I calculated Poisson's ratio, Young's modulus and longitudinal speed of sound for 6 crystals with the rock-salt structure with TPSS, using VASP 6.6.1. The results are collected in the table below.

```
crystal,Poisson's ratio,Young's modulus (GPa),longitudinal speed of sound (km/s)
NaBr,0.2420,28,3.24
SnSe,0.2658,73,3.89
SnTe,0.2308,68,3.55
KI,0.2635,13,2.38
HfN,0.2566,409,6.01
NaCl,0.2340,34,4.33
```

Crystals with a higher Young's modulus mostly have a higher longitudinal speed of sound as well. SnSe and NaCl are an exception. SnSe has the higher Young's modulus (73 GPa against 34 GPa). Yet its longitudinal speed of sound is lower, at 3.89 km/s against 4.33 km/s. Of all the crystals, HfN has the highest Young's modulus, at 409 GPa, and KI has the lowest, at 13 GPa.